Using r2SCAN in VASP 6.6.1, we calculate the mean nearest-neighbour distance, minimum direct gap and electron affinity for each of 19 films with (100) faces. The table shows the values.

```
crystal,crystal structure,film,mean nearest-neighbour distance (Å),minimum direct gap (eV),electron affinity (eV)
PdP2(100),C2/c,5.9 Å,2.223,0.29,4.903
Ga3Sb2As(100),I-4m2,8.5 Å,2.547,0.69,4.081
Al3As2P(100),I-4m2,6.0 Å,2.391,0.80,5.016
Cu2GeSe3(100),Imm2,4.0 Å,2.318,0.82,4.080
AlInAs2(100),Pmn2_1,6.2 Å,2.486,0.91,4.569
Sc3Al2N5(100),C2/m,13.2 Å,2.031,1.22,2.904
AlInTl2Se4(100),I-42m,12.0 Å,2.664,1.24,4.858
ZrSe2(100),Pca2_1,10.0 Å,2.591,1.25,3.240
CdHgS2(100),Pmn2_1,12.7 Å,2.495,1.44,4.512
NbSi2BiO8(100),I-4m2,10.2 Å,1.720,2.01,4.667
HfSnO4(100),Cmmm,13.4 Å,2.020,2.15,5.760
AlInP2(100),Pmn2_1,4.0 Å,2.340,2.54,3.607
Al2InP3(100),Imm2,4.0 Å,2.321,2.60,3.581
ZrSO(100),P4/nmm,3.6 Å,2.265,2.61,4.298
ZrTiO4(100),Pmma,5.8 Å,1.921,3.03,4.049
Na2TeO3(100),Pma2,5.3 Å,2.077,3.50,0.942
HfO2(100),C2/m,18.9 Å,1.976,4.19,1.854
YOF(100),P4/nmm,9.5 Å,2.241,4.75,0.870
BaClF(100),P4/nmm,4.3 Å,2.713,6.39,1.184
```

The mean nearest-neighbour distance does not follow the minimum direct gap in any clear way in this set. BaClF(100) has the largest mean nearest-neighbour distance in the table, 2.713 Å, and NbSi2BiO8(100) has the smallest mean nearest-neighbour distance, 1.720 Å. With almost equal minimum direct gap, 1.22 eV for Sc3Al2N5(100) and 1.24 eV for AlInTl2Se4(100), the two crystals still differ clearly in mean nearest-neighbour distance (2.031 Å and 2.664 Å).